**Maximum shift of a host atom and density of states near the Fermi level of platinum vacancies**

This table lists the maximum shift of a host atom and density of states near the Fermi level of 6 platinum vacancies, which I calculated with PBE in GPAW.

```
crystal  crystal structure                        defect  max. shift of a host atom (Å)  DOS within 0.4 eV of the Fermi level (states/eV per atom)
Hg4Pt                Im-3m  Pt vacancy, cell of 24 atoms                            0.1                                                       0.34
BaPtSi               P2_13  Pt vacancy, cell of 23 atoms                            0.3                                                       0.35
Al2Pt         antifluorite  Pt vacancy, cell of 47 atoms                            0.0                                                       0.38
PtTe                  R-3m  Pt vacancy, cell of 27 atoms                            0.7                                                       0.50
AlPtMo6               Pm-3  Pt vacancy, cell of 31 atoms                            0.1                                                       0.79
MgPtO2                R-3m  Pt vacancy, cell of 27 atoms                            0.1                                                       0.81
```

The density of states near the Fermi level and the maximum shift of a host atom do not follow each other in any clear way here. Of all the crystals here, the Pt vacancy in PtTe has the largest maximum shift of a host atom (0.7 Å) and the Pt vacancy in Al2Pt the smallest maximum shift of a host atom (0.0 Å).